**Crystals of space group P6_422: calculated density and mean nearest-neighbour distance**

The table lists the density and mean nearest-neighbour distance of 10 crystals of space group P6_422, calculated with PET-OMat-S in UPET. The column of mean atomic mass is determined by the formula, not by the calculations.

| crystal | mean atomic mass (u) | density (g/cm³) | mean nearest-neighbour distance (Å) |
|---|---|---|---|
| HgTe | 164.1 | 8.30 | 2.91 |
| VSn2 | 96.1 | 8.06 | 2.87 |
| TaSi2 | 79.0 | 8.93 | 2.59 |
| CrSi2 | 36.1 | 5.04 | 2.47 |
| SnO2 | 50.2 | 3.60 | 1.95 |
| TiO2 | 26.6 | 2.18 | 1.82 |
| GeO2 | 34.9 | 3.45 | 1.75 |
| SiO2 | 20.0 | 2.37 | 1.62 |
| FePO4 | 25.1 | 2.53 | 1.60 |
| CO2 | 14.7 | 2.94 | 1.40 |

Where the mean nearest-neighbour distance is larger, the mean atomic mass is usually higher too. CrSi2 departs from this trend. Its mean nearest-neighbour distance is larger than that of SnO2 (2.47 Å against 1.95 Å), yet its mean atomic mass is lower (36.1 u against 50.2 u). The mean nearest-neighbour distance of HgTe (2.91 Å) is close to that of VSn2 (2.87 Å), whereas their mean atomic mass differs clearly, 164.1 u compared with 96.1 u.